The table below lists the distance to the site's neighbours and maximum gap near the Fermi level of 15 point defects in crystals that contain germanium, calculated with PBEsol in the unnamed plane-wave code.

| crystal | crystal structure | defect | mean distance to neighbours (Å) | max. gap near the Fermi level (eV) |
|---|---|---|---|---|
| SiGeO4 | C222_1 | Sb-doped, cell of 24 atoms | 1.983 | 2.19 |
| Si3GeSn2N8 | Pm | In-doped, cell of 28 atoms | 2.058 | 1.99 |
| GeO2 | P3_121 | 2.08% Se | 2.286 | 1.89 |
| Ge3N4 | P31c | In-doped, cell of 28 atoms | 2.056 | 2.04 |
| Hg2SiGeP4 | I-4 | C-doped, cell of 40 atoms | 2.074 | 0.68 |
| SiGe3O8 | C2 | Al-doped, cell of 24 atoms | 1.752 | 3.89 |
| LiGe2N3 | Cmc2_1 | Al-doped, cell of 36 atoms | 1.869 | 2.75 |
| CdGeP2 | I-42d | 6.25% Si | 2.465 | 0.64 |
| Si3GeO8 | P2/m | Ga-doped, cell of 48 atoms | 1.925 | 3.74 |
| GeN2 | Pa-3 | 3.12% F | 2.052 | 1.93 |
| GeSb2Te4 | – | Mg-doped, sheet, cell of 28 atoms | 2.958 | 0.48 |
| Sc2Ge2O7 | C2/m | S-doped, cell of 33 atoms | 2.128 | 3.46 |
| Ca2GeO4 | P2_1/c | Cl-doped, cell of 28 atoms | 2.630 | 1.87 |
| BaGeB2O6 | R-3 | 12.5% Al | 1.769 | 3.97 |
| Ge2SnN4 | P2_1/m | Sb-doped, cell of 42 atoms | 2.024 | 0.86 |

The maximum gap near the Fermi level was largest for BaGeB2O6 with 12.5% Al (3.97 eV) and smallest for Mg-doped GeSb2Te4 (0.48 eV). As a rule, where the distance to the site's neighbours was larger, the maximum gap near the Fermi level was smaller.

Against the tendency, S-doped Sc2Ge2O7 shows a larger distance to the site's neighbours than Sb-doped Ge2SnN4 (2.128 Å vs. 2.024 Å), while its maximum gap near the Fermi level is larger (3.46 eV vs. 0.86 eV). The mean maximum gap near the Fermi level was 3.00 eV among the 7 crystals that contain oxygen and 1.42 eV among the rest.